### Crystals that contain sulfur: longitudinal speed of sound, shear modulus and transverse speed of sound

Here we look at 13 crystals that contain sulfur. For each one, SevenNet-l3i5 calculations in SevenNet 0.13.0 gave the longitudinal speed of sound, shear modulus and transverse speed of sound shown in the table.

<table>
<tr><th>crystal</th><th>structure</th><th>longitudinal speed of sound (km/s)</th><th>shear modulus (GPa)</th><th>transverse speed of sound (km/s)</th></tr>
<tr><td>Ca2Zr2SO5</td><td>Pmn2_1</td><td>6.82</td><td>59.96</td><td>3.79</td></tr>
<tr><td>Pt4Se3S</td><td>Pm-3m</td><td>3.89</td><td>33.10</td><td>1.66</td></tr>
<tr><td>GaCuSeS</td><td>Cc</td><td>4.55</td><td>25.59</td><td>2.29</td></tr>
<tr><td>Mg6TeS5</td><td>P3m1</td><td>5.56</td><td>18.16</td><td>2.74</td></tr>
<tr><td>Li4SnS3O</td><td>Cmc2_1</td><td>4.81</td><td>17.99</td><td>2.59</td></tr>
<tr><td>VSn3Se2S6</td><td>C2</td><td>3.59</td><td>16.67</td><td>1.97</td></tr>
<tr><td>Zn2Hg2Te3S</td><td>Pmm2</td><td>3.08</td><td>15.49</td><td>1.55</td></tr>
<tr><td>Sn4Se5S3</td><td>Cm</td><td>3.18</td><td>15.09</td><td>1.75</td></tr>
<tr><td>Al2Hg3S6</td><td>R3</td><td>3.31</td><td>14.64</td><td>1.71</td></tr>
<tr><td>Al2TeSeS</td><td>Cc</td><td>3.56</td><td>14.01</td><td>2.02</td></tr>
<tr><td>InAgS2</td><td>R-3m</td><td>3.73</td><td>11.93</td><td>1.58</td></tr>
<tr><td>MgS2</td><td>R-3m</td><td>5.44</td><td>10.98</td><td>2.17</td></tr>
<tr><td>Sn4Se7S</td><td>C2</td><td>2.13</td><td>5.44</td><td>1.12</td></tr>
</table>

The highest longitudinal speed of sound in the table belongs to Ca2Zr2SO5 (6.82 km/s), the lowest to Sn4Se7S (2.13 km/s). As a rule, the higher the transverse speed of sound, the higher the longitudinal speed of sound, though not without exceptions.

Not every pair follows this. For Sn4Se5S3 and InAgS2 the transverse speed of sound is 1.75 km/s and 1.58 km/s, and the longitudinal speed of sound is 3.18 km/s and 3.73 km/s, so Sn4Se5S3 has the higher transverse speed of sound but the lower longitudinal speed of sound. Take the 6 crystals that contain selenium. Their mean longitudinal speed of sound is 3.48 km/s, against 4.68 km/s for the others.